### Calculated minimum optical phonon frequency, formation energy and maximum zone-centre phonon frequency without LO shift of crystals of four elements

This table contains calculated minimum optical phonon frequency, formation energy and maximum zone-centre phonon frequency without LO shift for 12 crystals of four elements. Method: PBE. Program: unnamed code.

| crystal | structure | min. optical phonon at Γ (cm⁻¹) | formation energy (eV/atom) | max. phonon at Γ, no LO shift (cm⁻¹) |
|---|---|---|---|---|
| MgZn3Sb2S | P4/mmm | -139 | 0.017 | 271.72 |
| InAsTeS2 | Imm2 | -155 | -0.107 | 320.37 |
| TiTaSi2Ge2 | F222 | 120 | -0.397 | 356.94 |
| MnAlCoSi | F-43m | 237 | -0.434 | 366.29 |
| Hf3Al2W3C4 | P-3m1 | 47 | -0.448 | 668.85 |
| Al2GaAsN2 | Imm2 | 118 | -0.642 | 639.31 |
| HfZn2SnO6 | R3 | 41 | -2.031 | 691.18 |
| Ba2ZnMoO6 | Fm-3m | 98 | -2.336 | 746.21 |
| ZrTiSn2O6 | Pmm2 | -39 | -2.340 | 785.50 |
| Li2MgNb2O7 | I4/mmm | -228 | -2.410 | 804.59 |
| LaLuAl2O6 | R32 | -110 | -3.215 | 726.43 |
| LaYAl2O6 | R32 | -84 | -3.258 | 726.80 |

The formation energy is highest for MgZn3Sb2S (0.017 eV/atom) and lowest for LaYAl2O6 (-3.258 eV/atom). Crystals with a higher formation energy tend to have a lower maximum zone-centre phonon frequency without LO shift. Against the trend, Ba2ZnMoO6, although its formation energy (-2.336 eV/atom) is higher than that of LaLuAl2O6 (-3.215 eV/atom), has a maximum zone-centre phonon frequency without LO shift of 746.21 cm⁻¹, which is higher than the 726.43 cm⁻¹ of LaLuAl2O6.

Where a frequency in the table is negative, the mode is imaginary. This indicates that the structure, as given, is not stable.